# Results for selenium vacancies: outward shift of the neighbours and defect formation energy

Below are 14 selenium vacancies with their outward shift of the neighbours and defect formation energy, each calculated with MACE-MPA-0 using MACE.

\begin{tabular}{lrrrr}
\hline
crystal & crystal structure & defect & mean outward shift of neighbours (Å) & defect formation energy (eV) \\
\hline
Zn4SeS3 & P-43m & Se vacancy, cell of 31 atoms & -0.513 & 3.8 \\
HfTeSe & – & Se vacancy, sheet, cell of 35 atoms & 0.332 & 3.1 \\
Sn4Se7S & – & Se vacancy (site 7 of 7), sheet, cell of 35 atoms & 0.260 & 1.0 \\
GeSb2Te3Se & – & Se vacancy, sheet, cell of 27 atoms & -0.089 & 1.2 \\
Pb4Se3S & P4/mmm & Se vacancy (site 1 of 2), cell of 31 atoms & -0.019 & 2.1 \\
Y2TeSe & R-3m & Se vacancy, cell of 27 atoms & -0.135 & 3.8 \\
ZrSeS & – & Se vacancy (site 2 of 3), sheet, cell of 23 atoms & 0.350 & 2.2 \\
BeSe & zinc blende & Se vacancy, cell of 31 atoms & 0.540 & 2.4 \\
TaCu3Se4 & P-43m & Se vacancy, cell of 31 atoms & 0.174 & 3.1 \\
ZnHgTeSe & P3m1 & Se vacancy, cell of 35 atoms & -0.381 & 1.7 \\
BaGa4Se7 & Pc & Se vacancy (site 4 of 7), cell of 23 atoms & -0.174 & 2.6 \\
Y2Se3 & – & Se vacancy (6-fold site), sheet, cell of 34 atoms & 0.123 & 1.1 \\
ZrTiTe2Se2 & – & Se vacancy (next to 1 Ti and 2 Zr), sheet, cell of 35 atoms & 0.325 & 2.6 \\
Ga2SeS & – & Se vacancy, sheet, cell of 31 atoms & -0.356 & 2.4 \\
\hline
\end{tabular}

The defect formation energy and the outward shift of the neighbours show no clear relation in this table.

Each defect is neutral, and its energy counts atoms as exchanged with the pure elements.